## Longitudinal speed of sound, formation energy and minimum optical phonon frequency across crystals of space group P6/mmm

We look at 12 crystals of space group P6/mmm. Their longitudinal speed of sound, formation energy and minimum optical phonon frequency were calculated with PET-MAD-S 1.6. The code was UPET.

```
crystal	longitudinal speed of sound (km/s)	formation energy (eV/atom)	min. optical phonon at Γ (cm⁻¹)
Li2La	3.13	0.08	119.68
Nb4Cu3	5.45	0.03	108.70
Ta4Cu3	4.70	0.02	110.33
NaZn3Al	4.15	-0.01	69.35
Li2Ag	3.51	-0.14	-123.70
LiGa2	4.19	-0.30	79.30
Nb4Al3	6.72	-0.36	138.36
HfAl2	5.37	-0.44	149.36
YB2	7.88	-0.66	323.47
LuRu3Si2	5.92	-0.66	66.88
NbB2	7.80	-0.78	404.39
HfB2	6.42	-1.08	424.95
```

- YB2 has the highest longitudinal speed of sound, at 7.88 km/s. Li2La has the lowest, at 3.13 km/s.
- Sort the crystals by formation energy. The longitudinal speed of sound then mostly falls along the list. So a higher formation energy tends to go with a lower longitudinal speed of sound.
- Nb4Cu3 and Li2Ag are one exception. The formation energy of Nb4Cu3 is higher (0.03 eV/atom against -0.14 eV/atom). But its longitudinal speed of sound is higher (5.45 km/s against 3.51 km/s).
- A further exception is YB2 compared with HfB2. YB2 has a higher formation energy (-0.66 eV/atom vs. -1.08 eV/atom), but its longitudinal speed of sound is higher (7.88 km/s vs. 6.42 km/s).
- 3 crystals here contain boron. Their mean longitudinal speed of sound is 7.37 km/s. For the others, it is 4.79 km/s.

Look for negative values in the phonon table. Each one is an imaginary frequency. Where one appears, the structure is not stable in this form.